Below are 16 crystals that contain aluminium with their elastic constant C44, Young's modulus, elastic constant C13 and elastic constant C33, each calculated with PET-OMat-S using UPET.

```
crystal      structure  C44 (GPa)  Young's modulus (GPa)  C13 (GPa)  C33 (GPa)
AlIrMo2         P4/mmm     158.20                    263      185.9        262
TiAl2Pt3         P-3m1      33.40                    135      128.9        219
TaAlC2          P6_3mc      74.01                    176      121.0        173
Al4Ni3Pt            R3      86.59                    207      111.0        269
Al2CuRu3         P-3m1      76.39                    233      109.2        392
Al2Co5Pt          R-3m      46.32                    112      105.6        347
Ti4AlCoN2        P-6m2      71.36                    221      104.2        286
Al2In4Sb3N3       P3m1      11.61                     32       57.9        102
Al7Ag            P-6m2       3.46                     30       56.8        109
AlB2Sb3          I-4m2      28.67                     86       53.6        120
ScAlP2             R3m       7.14                     46       48.6        130
AlAgTe2          P-3m1       1.68                     19       41.6         75
Al2GaSb3         I-4m2      36.61                     72       35.0         74
AlGa7Sb8         P-4m2      37.44                     73       32.0         74
AlGa6Sb4As3        R3m      27.23                     75       23.8        104
SrAlGaSe4       P4/nbm      15.36                     40       12.1         80
```

The Young's modulus tends to be higher where the elastic constant C44 is higher. One exception: Al2GaSb3 has a higher elastic constant C44 than AlB2Sb3 (36.61 GPa against 28.67 GPa), while its Young's modulus is lower (72 GPa against 86 GPa). AlIrMo2 has the highest Young's modulus in the table (263 GPa), and AlAgTe2 has the lowest (19 GPa).